Computed band gap and density in crystals that contain sulfur

Here we consider 10 crystals that contain sulfur and report their band gap and density, which were calculated at the PBEsol level with GPAW 26.7.0.

| crystal | structure | band gap (eV) | density (g/cm³) |
|---|---|---|---|
| Nb6C5S | P-31m | 0.0 | 7.71 |
| ZrHfSi2S2 | Imma | 0.0 | 6.58 |
| Nb4P4Se3S | C2 | 0.0 | 6.34 |
| ZrS | rock salt | 0.0 | 5.96 |
| ZrTiPb2S6 | Amm2 | 0.4 | 5.20 |
| Cd5PbS6 | P3m1 | 1.1 | 5.12 |
| In2CdS4 | I-42m | 1.3 | 4.49 |
| ZrS2 | P2_1/c | 0.5 | 4.34 |
| Na2In2GeS6 | Cc | 2.2 | 3.24 |
| K2LiVS4 | Fddd | 1.5 | 2.20 |

- Averaged over the 4 crystals that contain zirconium, the band gap is 0.2 eV, while the remaining crystals average 1.0 eV.
- In most cases, a crystal with a larger band gap than another has a lower density.
- Among the departures from this tendency is Cd5PbS6. Its band gap of 1.1 eV exceeds the 0.5 eV of ZrS2, whereas its density (5.12 g/cm³) is higher than the 4.34 g/cm³ found for ZrS2.